We calculated the minimum direct gaps of 10 crystals that contain selenium. The method was PBE, and the runs were done in VASP. The atoms were not relaxed in these runs. That step had been done before, with PBEsol. Keep in mind that the mean atomic mass is not computed. It is fixed by the formula.

```
crystal     structure  mean atomic mass (u)  minimum direct gap (eV)
Cd5Te4Se          R3m                   115                      0.4
Pb4TeSe2S        C2/m                   143                      0.4
Sb2Se3           P6_1                    96                      1.0
Zr2HfSnSe8        I-4                    93                      0.6
ZnCdSe2          P3m1                    84                      0.8
CaIn2Se4         Aem2                    84                      1.5
RbBSe3         P2_1/c                    67                      1.7
Ge5Te4Se          R3m                    95                      0.9
Zn2SeS            R3m                    60                      1.6
Zn3Cd3SeS5         Cm                    64                      1.4
```

Now compare the minimum direct gap with the mean atomic mass. Crystals whose minimum direct gap is larger mostly have a lower mean atomic mass. This is a tendency, not a strict rule. Sb2Se3 and Zr2HfSnSe8 break the pattern. The minimum direct gap of Sb2Se3 is larger: 1.0 eV against 0.6 eV. But its mean atomic mass is higher: 96 u against 93 u. Group the crystals. The 3 that contain tellurium have a mean minimum direct gap of 0.6 eV. The remaining ones have a mean of 1.2 eV.